## Maximum atomic spin moments across crystals that contain indium

Here are 7 crystals that contain indium. We calculated their maximum atomic spin moments with RPBE, using GPAW 26.7.0. Structures first, then these numbers. The structures were relaxed with PBEsol. The mean atomic mass is just the formula, worked out. No calculation needed.

| crystal | structure | max. spin moment of an atom (μB) | mean atomic mass (u) |
|---|---|---|---|
| InCoAu | P6_3/mmc | 0.836 | 123.6 |
| Mn3In2Ru3C2 | P-4m2 | 2.213 | 72.2 |
| Mn3In2Ru3C2 | P4mm | 2.639 | 72.2 |
| InCo6BiN2 | P4/mmm | 1.035 | 70.5 |
| InFe3C | Pm-3m | 1.271 | 58.9 |
| In2Fe9GeC3 | P-3m1 | 1.261 | 56.1 |
| ScInCo6N2 | P4/mmm | 0.969 | 54.1 |

Sort by the maximum atomic spin moment and look at the mean atomic mass. It jumps around. No clear relation. There are 4 crystals here that contain carbon. On average their maximum atomic spin moment is 1.846 μB, against 0.947 μB for the remaining ones. Which crystal has the largest maximum atomic spin moment? That's Mn3In2Ru3C2 (P4mm), at 2.639 μB. The smallest belongs to InCoAu, at 0.836 μB. Calculations like these do not show if all these crystals can be made. Some of them exist only on paper.